# Point defects in crystals that contain gold: density of states near the Fermi level and change in volume per atom

In this exercise we examine 6 point defects in crystals that contain gold. The table reports their density of states near the Fermi level and change in volume per atom, each calculated with HSEsol as implemented in the unnamed plane-wave code.

```
crystal      crystal structure                      defect  DOS within 0.4 eV of the Fermi level (states/eV per atom)  change in volume (%)
Ba3Zn2Au2P4              P-3m1  Cu-doped, cell of 44 atoms                                                      0.060                 -0.42
Ag3Au                   I4/mmm  Cu-doped, cell of 32 atoms                                                      0.229                 -0.84
AuSn                 NiAs type                    6.25% Si                                                      0.258                 -1.42
Au                         fcc  Zr-doped, cell of 27 atoms                                                      0.309                  0.86
In3Au4Sn3                 P3m1  Ag-doped, cell of 30 atoms                                                      0.312                  0.14
Cu2AuPd6Sn3               Pmmm                      25% Ga                                                      0.318                  1.35
```

The change in volume per atom is largest for Cu2AuPd6Sn3 with 25% Ga, which reaches 1.35 %, and smallest for AuSn with 6.25% Si, which has -1.42 %. A general tendency may be observed here: the larger the change in volume per atom, the higher, as a rule, the density of states near the Fermi level. One exception is Cu-doped Ba3Zn2Au2P4. Its change in volume per atom of -0.42 % exceeds the -1.42 % of AuSn with 6.25% Si, while its density of states near the Fermi level, at 0.060 states/eV per atom, is lower than that of AuSn with 6.25% Si, at 0.258 states/eV per atom.